Crystals that contain scandium and their formation energies

Below you'll find the formation energies of 11 crystals that contain scandium. Everything was calculated in SIESTA at the PBE level. The mean atomic mass follows directly from the chemical formula, so no calculation was needed for it.

<table>
<tr><th>crystal</th><th>structure</th><th>mean atomic mass (u)</th><th>formation energy (eV/atom)</th></tr>
<tr><td>ScIr2</td><td>cubic Laves</td><td>143.1</td><td>-0.720</td></tr>
<tr><td>ScTa</td><td>P-3m1</td><td>113.0</td><td>0.216</td></tr>
<tr><td>ScHf3Al12</td><td>P4mm</td><td>56.5</td><td>-0.415</td></tr>
<tr><td>YScInN3</td><td>P-3m1</td><td>48.5</td><td>-1.280</td></tr>
<tr><td>ScAl6Cu6</td><td>Immm</td><td>45.2</td><td>-0.334</td></tr>
<tr><td>YScN2</td><td>P4/mmm</td><td>40.5</td><td>-1.964</td></tr>
<tr><td>YSc2N3</td><td>P2_1/m</td><td>36.8</td><td>-2.037</td></tr>
<tr><td>LaSc4Al2N7</td><td>I4mm</td><td>33.6</td><td>-1.612</td></tr>
<tr><td>Sc3GaO6</td><td>R3</td><td>30.1</td><td>-3.116</td></tr>
<tr><td>Sc4AlGaN6</td><td>Pmmm</td><td>30.0</td><td>-1.624</td></tr>
<tr><td>YScAl2O6</td><td>R32</td><td>28.4</td><td>-3.285</td></tr>
</table>

In most cases, a crystal with a higher formation energy also has a higher mean atomic mass. One exception is ScAl6Cu6 against ScIr2: ScAl6Cu6 has the higher formation energy (-0.334 eV/atom versus -0.720 eV/atom), but its mean atomic mass is lower, 45.2 u versus 143.1 u. ScTa has the highest formation energy here, 0.216 eV/atom. At the other end is YScAl2O6, with -3.285 eV/atom.